## Computed density, bulk modulus, elastic constant C44 and elastic constant C11 for crystals of space group P4/mmm that contain cobalt

The following table holds calculated density, bulk modulus, elastic constant C44 and elastic constant C11 for 12 crystals of space group P4/mmm that contain cobalt. UPET 0.3.1 was used with PET-OMat-S for all of them.

```
crystal,density (g/cm³),bulk modulus (GPa),C44 (GPa),C11 (GPa)
FeCo2SnB,8.668,173.54,74.05,366
CoPt,15.690,152.35,117.88,348
TiTaCo6,10.313,209.35,158.22,287
Al4CoPtRu2,8.770,185.17,104.08,277
NbGaCo2,8.892,185.36,97.27,266
MnFe2CoPt2,12.648,180.82,90.55,266
FeCoNi5Pt,10.811,181.29,127.14,256
InCo6BiN2,9.812,165.48,59.78,252
Al4Co2NiPt,7.962,171.61,107.84,251
GaFe2Co3,8.491,174.38,118.41,229
Mn2CoNi,7.839,168.08,101.52,226
SrCoNO2,5.486,110.48,37.02,159
```

Crystals with a higher elastic constant C11 mostly have a higher density as well. The tendency does not hold for FeCo2SnB and FeCoNi5Pt. The elastic constant C11 of FeCo2SnB is 366 GPa, that of FeCoNi5Pt is 256 GPa. The density of FeCo2SnB is 8.668 g/cm³, that of FeCoNi5Pt is 10.811 g/cm³, so it is lower for FeCo2SnB.